### Calculated Fermi velocity, mean nearest-neighbour distance and density for crystals of three elements

This table collects calculated Fermi velocity, mean nearest-neighbour distance and density for 7 crystals of three elements. The calculations used PBE and were carried out in GPAW.

```
crystal,mean Fermi velocity (×10⁵ m/s),mean nearest-neighbour distance (Å),density (g/cm³)
CeCuBi (half-Heusler),0.915,2.93,8.88
Fe2CoNi (Cmmm),2.933,2.52,8.35
HfAlC2 (P4/mmm),4.339,2.25,8.20
Mo2GeSn (P3m1),3.441,2.62,7.74
HgRuP2 (R3m),3.728,2.31,7.10
NiSiGe (half-Heusler),7.658,2.43,6.00
V2BC (P4/mmm),3.675,2.11,5.50
```

Of the crystals in the table, CeCuBi has the highest density, at 8.88 g/cm³, and V2BC has the lowest density, at 5.50 g/cm³. As a rule, the density rises as the mean nearest-neighbour distance rises, although individual crystals deviate. One exception is NiSiGe compared with HfAlC2. Its mean nearest-neighbour distance of 2.43 Å exceeds the 2.25 Å of HfAlC2, while its density of 6.00 g/cm³ is lower than the 8.20 g/cm³ of HfAlC2.